**Mean nearest-neighbour distance and work function of films with (001) faces, calculated values**

The table lists the mean nearest-neighbour distance and work function of 16 films with (001) faces, calculated with PBEsol in Quantum ESPRESSO.

<table>
<tr><th>crystal</th><th>crystal structure</th><th>film</th><th>mean nearest-neighbour distance (Å)</th><th>work function (eV)</th></tr>
<tr><td>AlPt(001)</td><td>P2_13</td><td>12.2 Å</td><td>2.55</td><td>4.552</td></tr>
<tr><td>Ru(001)</td><td>fcc</td><td>13.2 Å</td><td>2.61</td><td>5.003</td></tr>
<tr><td>GeC(001)</td><td>rock salt</td><td>8.7 Å</td><td>2.12</td><td>4.514</td></tr>
<tr><td>CoCuRu(001)</td><td>–</td><td>11 Å, Ru at the surface</td><td>2.45</td><td>5.346</td></tr>
<tr><td>Al3Ni2(001)</td><td>–</td><td>10 Å, Ni at the surface</td><td>2.47</td><td>4.556</td></tr>
<tr><td>GaBi(001)</td><td>P4/nmm</td><td>14.1 Å</td><td>2.91</td><td>4.352</td></tr>
<tr><td>MnFe2Ni3(001)</td><td>P2/m</td><td>12.2 Å</td><td>2.44</td><td>5.010</td></tr>
<tr><td>Au(001)</td><td>fcc</td><td>16.3 Å</td><td>2.87</td><td>5.226</td></tr>
<tr><td>Al3Ru2(001)</td><td>I4/mmm</td><td>21.4 Å</td><td>2.52</td><td>3.318</td></tr>
<tr><td>CoNi2Si6(001)</td><td>Immm</td><td>11.3 Å</td><td>2.29</td><td>4.910</td></tr>
<tr><td>Au4Pd(001)</td><td>C2/m</td><td>6.0 Å</td><td>2.76</td><td>5.062</td></tr>
<tr><td>MnSi(001)</td><td>P2_13</td><td>8.9 Å</td><td>2.31</td><td>4.362</td></tr>
<tr><td>Mo(001)</td><td>bcc</td><td>9.4 Å</td><td>2.62</td><td>3.981</td></tr>
<tr><td>V(001)</td><td>bcc</td><td>10.4 Å</td><td>2.51</td><td>3.865</td></tr>
<tr><td>PdSe2(001)</td><td>Pa-3</td><td>9.4 Å</td><td>2.45</td><td>4.816</td></tr>
<tr><td>WO2(001)</td><td>P4_2/mnm</td><td>4.0 Å</td><td>1.95</td><td>3.204</td></tr>
</table>

In terms of mean nearest-neighbour distance, GaBi(001) (2.91 Å) and WO2(001) (1.95 Å) mark the two ends of the range. No clear relation between mean nearest-neighbour distance and work function is evident in this table. With mean nearest-neighbour distance values of 2.61 Å and 2.62 Å, Ru(001) and Mo(001) are close in this respect. Their work function, however, is 5.003 eV and 3.981 eV respectively.